Calculations with LDA in VASP provided the volume per atom, density and band gap of 9 crystals that contain bromine, which are presented in the following table.

```
crystal	structure	volume per atom (Å³)	density (g/cm³)	band gap (eV)
WBrO2	P4/mmm	18.23	6.735	0.0
CsCdI2Br	Pmmm	35.77	5.377	1.1
TiBr2	CdI2 type	21.61	5.320	0.0
BaSrCuBrO2	R-3m	22.93	4.832	2.4
NbPBr	P-6m2	19.06	5.919	0.0
BiBr3	P6_322	31.68	5.880	2.0
CsCdI2Br	Pmm2	35.57	5.406	1.0
CsPbBr2Cl	P4/mmm	37.10	4.792	1.2
Zn2PBr	P3m1	22.23	4.513	0.0
```

Crystals with a larger volume per atom tend to have a larger band gap as well, although the trend is not without exceptions. An exception is CsCdI2Br (Pmmm). Its volume per atom (35.77 Å³) is larger than that of BaSrCuBrO2 (22.93 Å³), yet its band gap, 1.1 eV, is smaller than the 2.4 eV of BaSrCuBrO2.

It is known that LDA usually gives band gaps smaller than those measured.